Calculated mean nearest-neighbour distance, density, bulk modulus and Fermi velocity of elemental crystals

We report the mean nearest-neighbour distance, density, bulk modulus and Fermi velocity of 13 elemental crystals. The values were obtained from optB86b-vdW calculations in VASP.

```json
[
  {"crystal": "Pd (hcp)", "mean nearest-neighbour distance (Å)": 2.739, "density (g/cm³)": 11.818, "bulk modulus (GPa)": 186.29, "mean Fermi velocity (×10⁵ m/s)": 2.5},
  {"crystal": "Ni (fcc)", "mean nearest-neighbour distance (Å)": 2.466, "density (g/cm³)": 9.193, "bulk modulus (GPa)": 211.26, "mean Fermi velocity (×10⁵ m/s)": 2.8},
  {"crystal": "Ti (fcc)", "mean nearest-neighbour distance (Å)": 2.880, "density (g/cm³)": 4.708, "bulk modulus (GPa)": 113.75, "mean Fermi velocity (×10⁵ m/s)": 3.5},
  {"crystal": "La (fcc)", "mean nearest-neighbour distance (Å)": 3.676, "density (g/cm³)": 6.564, "bulk modulus (GPa)": 25.97, "mean Fermi velocity (×10⁵ m/s)": 4.2},
  {"crystal": "Ta (bcc)", "mean nearest-neighbour distance (Å)": 2.856, "density (g/cm³)": 16.754, "bulk modulus (GPa)": 205.35, "mean Fermi velocity (×10⁵ m/s)": 6.0},
  {"crystal": "Ru (fcc)", "mean nearest-neighbour distance (Å)": 2.680, "density (g/cm³)": 12.325, "bulk modulus (GPa)": 327.74, "mean Fermi velocity (×10⁵ m/s)": 6.8},
  {"crystal": "Os (hcp)", "mean nearest-neighbour distance (Å)": 2.686, "density (g/cm³)": 22.296, "bulk modulus (GPa)": 420.58, "mean Fermi velocity (×10⁵ m/s)": 7.8},
  {"crystal": "Mo (bcc)", "mean nearest-neighbour distance (Å)": 2.724, "density (g/cm³)": 10.239, "bulk modulus (GPa)": 271.99, "mean Fermi velocity (×10⁵ m/s)": 7.8},
  {"crystal": "W (bcc)", "mean nearest-neighbour distance (Å)": 2.739, "density (g/cm³)": 19.297, "bulk modulus (GPa)": 322.21, "mean Fermi velocity (×10⁵ m/s)": 8.2},
  {"crystal": "Na (bcc)", "mean nearest-neighbour distance (Å)": 3.619, "density (g/cm³)": 1.046, "bulk modulus (GPa)": 7.63, "mean Fermi velocity (×10⁵ m/s)": 10.7},
  {"crystal": "Cu (fcc)", "mean nearest-neighbour distance (Å)": 2.545, "density (g/cm³)": 9.048, "bulk modulus (GPa)": 150.49, "mean Fermi velocity (×10⁵ m/s)": 11.1},
  {"crystal": "Au (fcc)", "mean nearest-neighbour distance (Å)": 2.914, "density (g/cm³)": 18.700, "bulk modulus (GPa)": 158.94, "mean Fermi velocity (×10⁵ m/s)": 13.3},
  {"crystal": "Ag (fcc)", "mean nearest-neighbour distance (Å)": 2.891, "density (g/cm³)": 10.480, "bulk modulus (GPa)": 107.56, "mean Fermi velocity (×10⁵ m/s)": 14.1}
]
```

On the whole, the bulk modulus and the mean nearest-neighbour distance move in opposite directions, with a higher bulk modulus mostly matching a smaller mean nearest-neighbour distance. A departure from this pattern appears for W and Cu. The bulk modulus is higher for W (322.21 GPa) than for Cu (150.49 GPa), yet the mean nearest-neighbour distance is larger for W (2.739 Å) than for Cu (2.545 Å).